Minimum direct gaps of crystals that contain germanium

For 15 crystals that contain germanium the table gives minimum direct gaps. The numbers were calculated with GLLB-SC, run in GPAW. The atoms sit where a prior HSE06 relaxation put them. No calculation is needed for the mean atomic mass, since the formula fixes it.

| crystal | structure | minimum direct gap (eV) | mean atomic mass (u) |
|---|---|---|---|
| In2Ge2O7 | C2/m | 4.5 | 44.3 |
| CdGeP2 | I-42d | 1.6 | 61.7 |
| Cd4SiGeO8 | P2/m | 2.4 | 48.5 |
| Be2GeSnAs4 | I-4 | 1.4 | 63.6 |
| Si3Ge3N8 | C2 | 5.0 | 29.6 |
| Ge2Bi2S5 | Cm | 1.4 | 80.4 |
| Ge3N4 | P6_3/m | 3.8 | 39.1 |
| MgBe3Ge4P8 | C2 | 1.9 | 36.9 |
| Si3Ge3N8 | R3 | 5.1 | 29.6 |
| SiGeO4 | I-4 | 8.6 | 27.5 |
| BaGeF6 | R-3m | 10.2 | 40.5 |
| SiGe | P3m1 | 1.1 | 50.4 |
| Ge2Bi2Se5 | Cm | 1.0 | 106.5 |
| GeTe | R3m | 1.1 | 100.1 |
| Ge2Bi2Te5 | Cm | 0.8 | 133.5 |

The largest minimum direct gap belongs to BaGeF6, at 10.2 eV, and the smallest minimum direct gap to Ge2Bi2Te5, at 0.8 eV. As the mean atomic mass goes up, the minimum direct gap mostly goes down. Take In2Ge2O7 and MgBe3Ge4P8: the mean atomic mass is higher for In2Ge2O7 (44.3 u against 36.9 u), but the minimum direct gap is larger (4.5 eV against 1.9 eV). The mean minimum direct gap is 1.1 eV for the 3 crystals that contain bismuth and 3.9 eV for all the others. Down one group, Ge2Bi2S5 1.4 eV, Ge2Bi2Se5 1.0 eV, Ge2Bi2Te5 0.8 eV, the minimum direct gap decreases each time.